### Calculated volume per atom and density for crystals that contain vanadium

We use MACE 0.3.16 with MACE-MPA-0 to calculate the volume per atom and density of 9 crystals that contain vanadium. The table shows the results. We obtain the mean atomic mass from the formula, not from the calculations.

| crystal | mean atomic mass (u) | volume per atom (Å³) | density (g/cm³) |
|---|---|---|---|
| Hf2VRh (I4_1/amd) | 127.71 | 17.606 | 12.045 |
| TaVGe2 (R-3m) | 94.29 | 16.646 | 9.406 |
| V2GeC (P6_3/mmc) | 46.63 | 11.730 | 6.601 |
| TiTaNbVO8 (Pm) | 41.72 | 11.727 | 5.908 |
| TiTa3VC5 (I4mm) | 70.17 | 10.617 | 10.975 |
| HfVWC3 (P-3m1) | 74.88 | 10.558 | 11.777 |
| TiVO4 (P-42_1m) | 27.13 | 10.546 | 4.272 |
| Na3VH6O7 (R3) | 14.00 | 9.963 | 2.333 |
| VH (rock salt) | 25.98 | 7.887 | 5.469 |

As a rule, the table shows a higher mean atomic mass for crystals whose volume per atom is larger. The trend breaks for V2GeC and HfVWC3. Although the volume per atom of V2GeC is larger (11.730 Å³, compared with 10.558 Å³ for HfVWC3), the mean atomic mass of V2GeC is lower (46.63 u, compared with 74.88 u). The largest volume per atom we find is that of Hf2VRh, 17.606 Å³, and the smallest volume per atom is that of VH, 7.887 Å³.

These calculations cannot tell whether every crystal here can actually be made. Some exist only on paper.